# Debye temperature, Poisson's ratio, elastic constant C11 and elastic constant C13 of crystals that contain manganese

The table below lists the Debye temperature, Poisson's ratio, elastic constant C11 and elastic constant C13 of 9 crystals that contain manganese, all calculated with PET-OMat-S in UPET.

\begin{tabular}{lrrrr}
\hline
crystal & elastic Debye temperature (K) & Poisson's ratio & C11 (GPa) & C13 (GPa) \\
\hline
Mn5HgTe4Se2 (P3m1) & 153.4 & 0.36 & 49 & 27 \\
CaMnZn (P4/nmm) & 253.1 & 0.27 & 56 & 29 \\
LiMnAsO4 (I-4) & 311.9 & 0.35 & 68 & 45 \\
MnCd2 (P4/mmm) & 214.9 & 0.28 & 85 & 36 \\
Mn2NiAgSb2 (R3m) & 231.3 & 0.36 & 116 & 63 \\
YTa3Mn3Ge6 (P6mm) & 375.8 & 0.24 & 218 & 78 \\
MnAl2Ag (P4/mmm) & 416.2 & 0.28 & 238 & 70 \\
MnFe2Co5Pt2 (P4mm) & 375.6 & 0.31 & 250 & 159 \\
Sr3HfMn2O9 (P4/mmm) & 550.6 & 0.22 & 265 & 64 \\
\hline
\end{tabular}

- Across the table, the elastic constant C13 ranges from 27 GPa for Mn5HgTe4Se2 to 159 GPa for MnFe2Co5Pt2.
- There is a general tendency for the elastic constant C13 to be higher where the elastic constant C11 is higher.
- This does not hold for Sr3HfMn2O9 compared with YTa3Mn3Ge6. With a higher elastic constant C11, 265 GPa versus 218 GPa, Sr3HfMn2O9 nonetheless has a lower elastic constant C13, 64 GPa versus 78 GPa.